### Mean nearest-neighbour distance, density and band gap of crystals of three elements

This table collects calculated mean nearest-neighbour distance, density and band gap for 13 crystals of three elements, obtained with LAK in VASP 6.6.1. The mean atomic mass follows from the chemical formula alone.

```
crystal,structure,mean nearest-neighbour distance (Å),density (g/cm³),band gap (eV),mean atomic mass (u)
Ir3Te5Se,Cm,2.6384,9.7,0.00,144
Hf2SiC,R-3m,2.4201,10.5,0.00,99
LiCuAu,Imma,2.6795,8.7,0.00,89
Ga2CdSe4,I-4,2.4864,4.9,2.11,81
NbCo2Ag,Heusler,2.6431,9.3,0.00,80
Ta2VC3,P-3m1,2.1861,11.7,0.00,75
AlInAs2,P-4m2,2.5459,4.6,1.35,73
Na2IBr,P4/mmm,3.0867,3.4,4.68,63
Nb2SiC,R-3m,2.3571,6.4,0.00,56
Al5BAs6,P3m1,2.3832,3.7,0.67,50
VMo3N4,P-3m1,2.1509,8.2,0.00,49
SiSnC2,P-4m2,1.9977,5.4,1.81,43
CrTeO6,P4/mmm,1.8314,4.5,0.00,34
```

Crystals with a higher density tend to have a smaller band gap. An exception appears when Ga2CdSe4 is compared with Al5BAs6. With a density of 4.9 g/cm³ against 3.7 g/cm³, Ga2CdSe4 has the higher density, while its band gap (2.11 eV) is larger than that of Al5BAs6 (0.67 eV). The tendency likewise fails for SiSnC2 and CrTeO6. With 5.4 g/cm³, SiSnC2 exceeds CrTeO6 (4.5 g/cm³) in density, yet the band gap of SiSnC2 (1.81 eV) is larger than that of CrTeO6 (0.00 eV). Among these crystals, the density is highest for Ta2VC3 (11.7 g/cm³) and lowest for Na2IBr (3.4 g/cm³).